This table covers 8 crystals of four elements. Its columns give the density, formation energy and mean nearest-neighbour distance, computed with PET-OMAD-S using UPET. The mean atomic mass is not a calculated result. It follows directly from the formula.

| crystal | structure | density (g/cm³) | formation energy (eV/atom) | mean atomic mass (u) | mean nearest-neighbour distance (Å) |
|---|---|---|---|---|---|
| Al3GaAs3P | Pmm2 | 3.8 | −0.4242 | 50.8 | 2.4134 |
| Al3Ga5As5P3 | P3m1 | 4.3 | −0.3842 | 56.1 | 2.4059 |
| Ag6AsPS6 | R3 | 5.6 | −0.0906 | 67.5 | 2.3128 |
| BeSnPbSe3 | P3m1 | 6.5 | −0.3688 | 95.3 | 2.6067 |
| GaIn4As4P | I4mm | 6.7 | −0.0314 | 86.0 | 2.7046 |
| Zr3HfC2N2 | Cm | 8.6 | −1.5256 | 63.0 | 2.2819 |
| ZrHf2Ta3N6 | P-62m | 13.6 | −1.6192 | 89.6 | 2.1999 |
| Ta2NbW3C5 | P1 | 14.4 | −0.3155 | 96.9 | 2.1596 |

In the table, Ta2NbW3C5 has the highest density. That value is 14.4 g/cm³. At the other end sits Al3GaAs3P, with 3.8 g/cm³. Now compare the mean atomic mass with the density. Crystals whose mean atomic mass is higher mostly have a higher density too. This is a tendency, not a strict rule. Not every pair follows this. For BeSnPbSe3, the mean atomic mass is 95.3 u, above the 63.0 u of Zr3HfC2N2. But the density of BeSnPbSe3 is 6.5 g/cm³, which is lower than the 8.6 g/cm³ of Zr3HfC2N2. BeSnPbSe3 has the heavier atoms, yet it is less dense than Zr3HfC2N2. The reason is that its atoms take up more room. Its volume per atom is 24.4 Å³, against 12.1 Å³ for Zr3HfC2N2. Density is mean atomic mass over volume per atom. So the extra volume outweighs the extra mass. Group the crystals. The 4 that contain arsenic have a mean density of 5.1 g/cm³. The remaining ones have a mean of 10.8 g/cm³. Compare BeSnPbSe3 and Ta2NbW3C5. Their mean atomic mass is nearly the same, 95.3 u and 96.9 u. Their density is clearly different, 6.5 g/cm³ and 14.4 g/cm³. Whether all of these crystals can be made is a separate question. Calculations like these do not answer it. Some of the crystals exist only on paper.